For 17 crystals that contain tungsten, net spin moments per atom were computed at the PBE level using VASP and are summarized in the table. The mean atomic masses listed are formula-based values, not calculation results.

<table>
<tr><th>crystal</th><th>net moment per atom (μB)</th><th>mean atomic mass (u)</th></tr>
<tr><td>Hf9FeW4 (P6_3/mmc)</td><td>0.000</td><td>171.3</td></tr>
<tr><td>Hf9Cr3WAs (P6_3/mmc)</td><td>0.000</td><td>144.4</td></tr>
<tr><td>Mn2W4B (Fd-3m)</td><td>0.391</td><td>122.3</td></tr>
<tr><td>MnFeW2 (P4/mmm)</td><td>0.566</td><td>119.6</td></tr>
<tr><td>Fe6W6C (Fd-3m)</td><td>0.168</td><td>111.5</td></tr>
<tr><td>Fe3W3Ge2 (Pmmm)</td><td>0.732</td><td>108.0</td></tr>
<tr><td>Fe3W3C (Fd-3m)</td><td>0.078</td><td>104.4</td></tr>
<tr><td>Co4WMo3 (P-6m2)</td><td>0.237</td><td>88.4</td></tr>
<tr><td>MnCo4W3P4 (Pm)</td><td>0.319</td><td>80.5</td></tr>
<tr><td>Co6WMo (P4/mmm)</td><td>0.207</td><td>79.2</td></tr>
<tr><td>Ni16W6Si7 (Fm-3m)</td><td>0.000</td><td>77.2</td></tr>
<tr><td>CrW2N3 (Cm)</td><td>0.342</td><td>76.9</td></tr>
<tr><td>CoWMo2B3 (Cmcm)</td><td>0.000</td><td>66.7</td></tr>
<tr><td>Ti4W3MoC4N4 (P3m1)</td><td>0.208</td><td>58.9</td></tr>
<tr><td>Li2IrWO6 (R-3)</td><td>0.099</td><td>48.6</td></tr>
<tr><td>Co2WMoO8 (P2)</td><td>0.500</td><td>43.8</td></tr>
<tr><td>ZrMn2WO8 (Amm2)</td><td>0.667</td><td>42.7</td></tr>
</table>

Crystals that contain manganese (4 in total) show a mean net spin moment per atom of 0.486 μB, compared with 0.198 μB for the others. Net spin moment per atom and mean atomic mass show no systematic correlation here.